Table of band gap and elastic constant C11 for crystals that contain sulfur

I calculated the band gap and elastic constant C11 of 6 crystals that contain sulfur with PBE, using CP2K, and the values are collected in the table below.

```
crystal          band gap (eV)  C11 (GPa)
InPS4 (I-4)              2.196      31.77
CaZrS3 (R32)             1.501      94.95
ScAgS2 (R3m)             1.246      99.80
CdS (rock salt)          0.251     119.96
SnS (rock salt)          0.000     129.04
PdS (P4_2/mmc)           0.000     137.25
```

As far as I can see, elastic constant C11 tends to drop as band gap rises in this set.